The distance to the site's neighbours and gap between filled and empty levels of 13 point defects in crystals that contain oxygen were calculated with PBEsol in the unnamed code, and the results are collected in the following table.

```
crystal    crystal structure                                                                 defect  mean distance to neighbours (Å)  gap between filled and empty levels (eV)
AlPO4                    I-4                                             Ga-doped, cell of 30 atoms                             1.82                                     5.485
NbAlO4                  C2/m                                                                 25% Ga                             1.97                                     3.570
Ta2O5                   Pmmn                                                               12.5% Sb                             1.99                                     2.216
Bi2SeO2               I4/mmm                                              Y-doped, cell of 25 atoms                             2.26                                     0.844
LaAlO3                  R-3c                                             Ag-doped, cell of 40 atoms                             2.09                                     0.583
SiO2                  rutile                         6.25% N, +1% biaxial strain in the (001) plane                             1.81                                     0.555
YNbO4                   C2/c                                                                6.25% N                             1.96                                     0.472
ThSiO4              I4_1/amd                                             La-doped, cell of 48 atoms                             2.46                                     0.000
CaMo2PbO8                I-4                                             Ta-doped, cell of 24 atoms                             1.87                                     0.000
AlGaCu2O4               C2/m  Cd-doped, +2.4% biaxial strain in the (10-10) plane, cell of 32 atoms                             2.17                                     0.000
ZnAg2O4             I4_1/amd                                             Ga-doped, cell of 28 atoms                             1.87                                     0.000
CuScO2              P6_3/mmc                                              P-doped, cell of 32 atoms                             1.97                                     0.000
AlAgO2                  R-3m                                             Cd-doped, cell of 28 atoms                             2.21                                     0.000
```

No clear connection between the gap between filled and empty levels and the distance to the site's neighbours can be read from these values.